### The volume per atom, longitudinal speed of sound and Poisson's ratio of elemental crystals

Here we collect the volume per atom, longitudinal speed of sound and Poisson's ratio of 14 elemental crystals. Every value was calculated with PBEsol, using VASP.

```
crystal  structure  volume per atom (Å³)  longitudinal speed of sound (km/s)  Poisson's ratio
C             Ia-3                   5.5                               17.59           0.0454
Be             fcc                   7.8                               11.90           0.1456
Ni             hcp                  10.4                                6.07           0.3268
Rh        P6_3/mmc                  13.5                                6.30           0.2787
Pt        P6_3/mmc                  15.1                                4.17           0.3948
Si           Pm-3m                  15.9                                6.86           0.3874
Si            Ia-3                  18.0                                8.12           0.2255
Zr             fcc                  22.3                                4.52           0.3474
Mg             fcc                  22.6                                5.72           0.3131
Sc             fcc                  23.6                                5.26           0.3019
Ge        P4_2/mnm                  25.9                                4.72           0.2502
Y              fcc                  30.7                                3.98           0.2469
La             hcp                  34.5                                2.58           0.2918
Pb         diamond                  41.1                                2.26           0.3684
```

The volume per atom ranges from 5.5 Å³ for C up to 41.1 Å³ for Pb. As a rule of thumb, the longitudinal speed of sound tends to be lower where the volume per atom is larger. There are exceptions. Mg goes against this: its volume per atom is larger than that of Pt (22.6 Å³ against 15.1 Å³), yet its longitudinal speed of sound is higher (5.72 km/s against 4.17 km/s).